Crystals of space group P-4m2: band gaps

For 16 crystals of space group P-4m2, the table reports the band gaps. These are calculated values: ABINIT was used with PBE throughout. Structural relaxation was done beforehand with PBEsol, and the values here were calculated on those structures. Please keep in mind that the mean atomic mass follows from the formula alone and did not come out of the calculations.

\begin{tabular}{lrr}
\hline
crystal & band gap (eV) & mean atomic mass (u) \\
\hline
SiGe2Pb & 0.000 & 95.1 \\
GaAlAs2 & 1.020 & 61.6 \\
NbAlO4 & 2.282 & 30.6 \\
NbGaO4 & 2.387 & 37.8 \\
CuAgI2 & 1.108 & 106.3 \\
CuAgBr2 & 0.443 & 82.8 \\
GaAlP2 & 1.558 & 39.7 \\
Zr3HfO8 & 4.145 & 48.3 \\
ZnCdTe2 & 0.920 & 108.2 \\
ZnHgS2 & 0.590 & 82.5 \\
TaAlO4 & 3.141 & 45.3 \\
Y3Ge2F & 0.000 & 71.8 \\
KNaZrN2 & 1.504 & 36.3 \\
Al2AsP & 1.242 & 40.0 \\
NbInO4 & 2.063 & 45.3 \\
ScNbO4 & 1.905 & 33.6 \\
\hline
\end{tabular}

In most cases, a crystal whose mean atomic mass is higher has a band gap that is smaller, although there are exceptions. Zr3HfO8 and KNaZrN2 go against this tendency. The mean atomic mass of Zr3HfO8 (48.3 u) is higher than that of KNaZrN2 (36.3 u), yet its band gap (4.145 eV) is larger than the band gap of KNaZrN2 (1.504 eV).